We calculated the layer spacing and band gap of 11 sheets that contain antimony with rVV10, using the unnamed code, and collected the results in this table.

| crystal | form | layer spacing (Å) | band gap (eV) |
|---|---|---|---|
| SiSbTe3 | 2 layers | 7.16 | 0.70 |
| GeSb2Te4 | 2 layers | 14.13 | 0.00 |
| ScBiSb2Te6 | 2 layers | 10.38 | 0.45 |
| Al3GaSbN3 | 2 layers | 13.97 | 0.00 |
| ScGe2SbS5 | turned 180°, S over a deeper S | 15.58 | 0.00 |
| SbSe2 | 4 layers | 4.98 | 0.62 |
| GeSbTe3 | 2 layers | 7.11 | 0.30 |
| SbS2 | 4 layers | 5.23 | 0.95 |
| Bi4Sb2Te8S | 2 layers | 10.33 | 0.39 |
| CdAgSb3 | 3 layers | 8.52 | 0.00 |
| GaGeSbTe4 | turned 180°, Te over Sb | 14.02 | 0.00 |

The layer spacing ranges from 4.98 Å for SbSe2 up to 15.58 Å for ScGe2SbS5. In most cases, the crystals with a larger layer spacing show a smaller band gap.

Not every pair fits. The layer spacing of ScBiSb2Te6 is larger than that of GeSbTe3 (10.38 Å against 7.11 Å), and still the band gap of ScBiSb2Te6 is larger (0.45 eV against 0.30 eV). The layer spacing hardly tells SiSbTe3 and GeSbTe3 apart (7.16 Å against 7.11 Å). The band gap does, with 0.70 eV against 0.30 eV.